Below are 11 germanium vacancies in crystals that contain carbon. For each one, GPAW calculations at the PBEsol level give the density of states near the Fermi level, maximum shift of a host atom and outward shift of the neighbours shown.

\begin{tabular}{lrrrrr}
\hline
crystal & crystal structure & defect & DOS within 0.4 eV of the Fermi level (states/eV per atom) & max. shift of a host atom (Å) & mean outward shift of neighbours (Å) \\
\hline
Ge5C & I-4m2 & Ge vacancy (site 2 of 3), cell of 29 atoms & 0.131 & 0.53 & -0.4 \\
Ge2Sn3C & P3m1 & Ge vacancy (site 2 of 2), cell of 23 atoms & 0.314 & 0.50 & -0.4 \\
SiGe5C2 & P3m1 & Ge vacancy (next to 3 Ge and 1 Si), cell of 31 atoms & 0.157 & 0.52 & -0.4 \\
Si2Ge3C & Imm2 & Ge vacancy (next to 4 Si), cell of 29 atoms & 0.098 & 0.55 & -0.4 \\
Si3Ge2C & P3m1 & Ge vacancy (site 1 of 2), cell of 23 atoms & 0.251 & 0.52 & -0.5 \\
Si4Ge3C & R3m & Ge vacancy (site 2 of 3), cell of 31 atoms & 0.211 & 0.45 & -0.3 \\
GeSn2C & R3m & Ge vacancy, cell of 27 atoms & 0.194 & 0.45 & -0.4 \\
Ge3C & P3m1 & Ge vacancy (site 6 of 6), cell of 31 atoms & 0.176 & 2.07 & 0.0 \\
Ge2PbC3 & P3m1 & Ge vacancy (site 2 of 2), cell of 23 atoms & 0.273 & 0.30 & 0.1 \\
Si2GeC & P3m1 & Ge vacancy, cell of 35 atoms & 0.184 & 0.53 & -0.4 \\
Ge7C & P-3m1 & Ge vacancy (site 5 of 7), cell of 47 atoms & 0.178 & 0.51 & -0.5 \\
\hline
\end{tabular}

Sort the table by maximum shift of a host atom, and the density of states near the Fermi level mostly decreases along it. The Ge vacancy in Si3Ge2C and the Ge vacancy in GeSn2C go against the tendency. The maximum shift of a host atom of the Ge vacancy in Si3Ge2C is larger (0.52 Å, compared with 0.45 Å), and still its density of states near the Fermi level is higher: 0.251 states/eV per atom compared with 0.194 states/eV per atom.

The Ge vacancy in Ge3C likewise departs from the pattern when you set it beside the Ge vacancy in Ge5C. Its maximum shift of a host atom is larger (2.07 Å versus 0.53 Å), but its density of states near the Fermi level is higher, with 0.176 states/eV per atom against 0.131 states/eV per atom. The density of states near the Fermi level is highest for the Ge vacancy in Ge2Sn3C, at 0.314 states/eV per atom, and lowest for the Ge vacancy in Si2Ge3C, at 0.098 states/eV per atom.